# Calculated ionisation energy and band gap for films with (110) faces that contain oxygen

Listed below are the ionisation energy and band gap of 12 films with (110) faces that contain oxygen, as calculated with PBE in SIESTA. The crystal structures had been relaxed with PBEsol before these calculations.

```
crystal         crystal structure    film  ionisation energy (eV)  band gap (eV)
SiGeO4(110)                I4_1md   4.3 Å                    8.60           3.08
SiCO4(110)                 C222_1   4.4 Å                    8.50           6.33
SiO2(110)                  rutile   5.9 Å                    8.13           4.12
HfSiO4(110)              I4_1/amd   9.3 Å                    7.79           4.49
TiO2(110)                    C2/m   3.6 Å                    7.36           3.21
LuNbO4(110)              I4_1/amd   7.6 Å                    7.21           3.58
ZnBe3O4(110)                 Amm2   5.1 Å                    6.49           3.30
AlGaO3(110)                  C2/m  11.6 Å                    5.81           1.95
ZrHfO4(110)                I4_1/a   7.1 Å                    5.70           3.53
WSiO4(110)                 I4_1md   8.7 Å                    4.72           0.36
MgO(110)                rock salt   6.0 Å                    4.43           2.02
Mg2ZnSnO4(110)               I4mm  10.9 Å                    4.33           1.74
```

In most cases, the crystal with the larger band gap also has the higher ionisation energy. This does not hold for LuNbO4(110) and SiGeO4(110). The band gap of LuNbO4(110) is larger (3.58 eV against 3.08 eV), but its ionisation energy of 7.21 eV is lower than the 8.60 eV of SiGeO4(110). Likewise, ZrHfO4(110) does not follow the tendency when set beside TiO2(110). Its band gap (3.53 eV) is larger than that of TiO2(110) (3.21 eV), while its ionisation energy (5.70 eV) is lower than that of TiO2(110) (7.36 eV). Among the entries, 5 crystals contain silicon. Their ionisation energy averages 7.55 eV, and that of the other crystals 5.90 eV.